Here are 10 iron-doped crystals that contain silicon with their substitution energy, change in volume per atom and distance to the site's neighbours. The values come from HSE06 calculations run in the unnamed code.

| crystal | crystal structure | defect | substitution energy (eV) | change in volume (%) | mean distance to neighbours (Å) |
|---|---|---|---|---|---|
| SiC | zinc blende | Fe-doped, cell of 54 atoms | 4.150 | 0.10 | 1.8898 |
| WSi2 | I4/mmm | Fe-doped, cell of 27 atoms | 1.650 | -0.60 | 2.5841 |
| SiO2 | P3_221 | Fe-doped, cell of 27 atoms | 6.433 | 2.50 | 1.7510 |
| In2Si2O7 | C2/m | Fe-doped, cell of 44 atoms | 6.276 | 1.10 | 1.7932 |
| BaSi2 | Pnma | Fe-doped, cell of 48 atoms | 2.270 | 0.06 | 2.5383 |
| TiCoSi | P-62m | Fe-doped, cell of 27 atoms | 0.977 | 0.06 | 2.5941 |
| PtSi | Pnma | Fe-doped, cell of 32 atoms | 1.480 | -1.68 | 2.5617 |
| Mn5Si3 | P6_3/mcm | Fe-doped, cell of 32 atoms | -0.582 | -0.10 | 2.6477 |
| Ni2SiO4 | spinel | Fe-doped, cell of 28 atoms | -0.128 | 0.87 | 2.1021 |
| ZrNi2Si2 | I4/mmm | Fe-doped, cell of 25 atoms | 1.663 | -0.24 | 2.2483 |

The substitution energy and the distance to the site's neighbours tend to move in opposite directions here. Where the substitution energy is higher, the distance to the site's neighbours is usually smaller. It doesn't hold for Fe-doped WSi2 and Fe-doped Ni2SiO4. With 1.650 eV against -0.128 eV, Fe-doped WSi2 has the higher substitution energy of the two, yet its distance to the site's neighbours (2.5841 Å) is larger than that of Fe-doped Ni2SiO4 (2.1021 Å). For the 3 crystals that contain oxygen, the mean distance to the site's neighbours is 1.8821 Å. For all the others it is 2.4377 Å. At the top end for distance to the site's neighbours is Fe-doped Mn5Si3 with 2.6477 Å. At the bottom is Fe-doped SiO2 with 1.7510 Å. All defects here are neutral. Their energies assume atoms are exchanged with the pure elements.